Computed values: longitudinal speed of sound and density of crystals of space group P3m1

Here we look at 8 crystals of space group P3m1. For each one, the table gives the longitudinal speed of sound and density as calculated with PBEsol using SIESTA.

```json
[
  {"crystal": "GaInP2", "longitudinal speed of sound (km/s)": 5.2, "density (g/cm³)": 4.42},
  {"crystal": "Mg2TeS", "longitudinal speed of sound (km/s)": 4.5, "density (g/cm³)": 3.08},
  {"crystal": "GaInAs2", "longitudinal speed of sound (km/s)": 4.3, "density (g/cm³)": 5.35},
  {"crystal": "ZnHg2S3", "longitudinal speed of sound (km/s)": 3.8, "density (g/cm³)": 6.79},
  {"crystal": "GaInSb2", "longitudinal speed of sound (km/s)": 3.7, "density (g/cm³)": 5.54},
  {"crystal": "Mn2TeSe", "longitudinal speed of sound (km/s)": 3.6, "density (g/cm³)": 4.74},
  {"crystal": "MgSnPbTe3", "longitudinal speed of sound (km/s)": 3.5, "density (g/cm³)": 6.59},
  {"crystal": "HgCdTe2", "longitudinal speed of sound (km/s)": 3.1, "density (g/cm³)": 6.81}
]
```

One trend stands out: when the density is higher, the longitudinal speed of sound is in most cases lower. Looking closely, ZnHg2S3 and Mn2TeSe do not fit the pattern. The density is 6.79 g/cm³ for ZnHg2S3 and 4.74 g/cm³ for Mn2TeSe, while the longitudinal speed of sound is 3.8 km/s for ZnHg2S3 and 3.6 km/s for Mn2TeSe, so the longitudinal speed of sound of ZnHg2S3 is higher. A quick scan shows that the longitudinal speed of sound ranges from 3.1 km/s for HgCdTe2 up to 5.2 km/s for GaInP2. The 3 crystals that contain indium have a mean longitudinal speed of sound of 4.4 km/s. For the others, the mean is 3.7 km/s. Here is a series in which only one element moves down its group: GaInP2 5.2 km/s, GaInAs2 4.3 km/s, GaInSb2 3.7 km/s. The longitudinal speed of sound drops with each step.